Collected below are 11 crystals that contain manganese and their volume per atom and degree of spin polarisation near the Fermi level, each value the result of an AM05 calculation in VASP 6.6.1.

```
crystal,volume per atom (Å³),degree of spin polarisation (%)
MnBi (NiAs type),21.736,0.1
Ta3Mn3Sn2 (P-6m2),16.126,15.7
MnPt3 (Cu3Au type),14.411,29.6
MnPd (P4/mmm),14.388,39.2
MnFe2PdPt2 (P4/mmm),13.561,34.5
Mn3CoNiPt (P4mm),12.497,18.7
MnCoNiPt (Pmmm),11.791,31.1
MnNi (CsCl type),11.783,64.3
Mn3Ge (Cu3Au type),11.564,62.8
La2MnCoO6 (R-3),11.319,81.6
MnN (wurtzite),9.535,41.0
```

As a rule, the volume per atom falls as the degree of spin polarisation near the Fermi level rises in this table. MnPd and Mn3CoNiPt go against this tendency. MnPd has the higher degree of spin polarisation near the Fermi level (39.2 % against 18.7 %), yet its volume per atom is larger than that of Mn3CoNiPt: 14.388 Å³ compared with 12.497 Å³. Likewise, the degree of spin polarisation near the Fermi level of MnNi is higher than that of MnN, 64.3 % compared with 41.0 %, and still its volume per atom is larger: 11.783 Å³ for MnNi, 9.535 Å³ for MnN. MnBi tops the list for volume per atom with 21.736 Å³, while MnN comes last with 9.535 Å³.